For 14 point defects in crystals that contain platinum, we calculated the substitution energy, change in volume per atom and distance to the site's neighbours with r2SCAN, using the unnamed code. The results are collected in the table below.

```
crystal	crystal structure	defect	substitution energy (eV)	change in volume (%)	mean distance to neighbours (Å)
Pt2Bi2O7	Fd-3m	Cr-doped, cell of 44 atoms	-4.27	-1.0	1.987
Cs2PtI6	Fm-3m	Al-doped, cell of 36 atoms	-1.33	-0.6	2.778
Ni3PtSi4	Pm	Co-doped, cell of 32 atoms	-0.08	-0.3	2.467
SrPt3P	P4/nmm	Pd-doped, cell of 30 atoms	0.00	0.2	2.405
HfPt3	P6_3/mmc	Y-doped, cell of 32 atoms	0.24	0.8	2.872
TiPt3Si4	Pm	As-doped, cell of 32 atoms	0.39	0.9	2.686
Al2Pt	antifluorite	Ir-doped, cell of 24 atoms	0.59	-0.3	2.526
PtSe	P4_2/mmc	As-doped, cell of 32 atoms	0.77	-0.1	2.408
PtS	P4_2/m	Ag-doped, cell of 32 atoms	1.02	1.4	2.487
Ni3Pd2Pt3Si4	Pm	As-doped, cell of 24 atoms	1.25	1.8	2.478
HfPtSi	Pnma	Ta-doped, cell of 24 atoms	1.25	-0.9	3.012
PtIrMo6	Pm-3	Pb-doped, cell of 32 atoms	2.23	1.3	2.857
PtN2	Pa-3	Cd-doped, cell of 48 atoms	2.55	1.6	2.207
LuScPt2Bi2	R3m	Ag-doped, cell of 24 atoms	2.57	1.3	2.907
```

Crystals with a higher substitution energy mostly show a larger change in volume per atom too, although not every pair need follow this. Compare Ta-doped HfPtSi and Y-doped HfPt3. Ta-doped HfPtSi has the higher substitution energy, 1.25 eV against 0.24 eV, yet the change in volume per atom of Ta-doped HfPtSi, at -0.9 %, is smaller than the 0.8 % of Y-doped HfPt3. At the top end of the substitution energy values sits Ag-doped LuScPt2Bi2 with 2.57 eV. At the bottom end is Cr-doped Pt2Bi2O7 with -4.27 eV.